For 10 crystals of space group P-3m1 that contain phosphorus, the elastic constant C44, elastic constant C13 and lattice parameter a were calculated with PET-OMAD-S using UPET 0.3.1, and the results are given in the table.

```
crystal     C44 (GPa)  C13 (GPa)  a (Å)
SrZn2P2            39       36.0  4.045
Nb2BiPS4           12       37.8  3.284
BaCd2P2            31       33.3  4.375
BaMg2P2            44       29.9  4.347
Ti3Mo3P4C2        146      161.1  3.113
CaZn2P2            37       39.9  3.985
Al3AsP2            63       71.6  3.583
TaNb2P3            91      167.2  3.570
In6Sb5P            32       48.1  4.108
Mg3P2              32       33.7  4.137
```

The elastic constant C13 is highest for TaNb2P3 (167.2 GPa) and lowest for BaMg2P2 (29.9 GPa). Crystals with a higher elastic constant C13 tend to have a smaller lattice parameter a. An exception to this tendency is provided by Al3AsP2 and Nb2BiPS4: Al3AsP2 has the higher elastic constant C13 of the two (71.6 GPa against 37.8 GPa), yet its lattice parameter a (3.583 Å) is larger than that of Nb2BiPS4 (3.284 Å).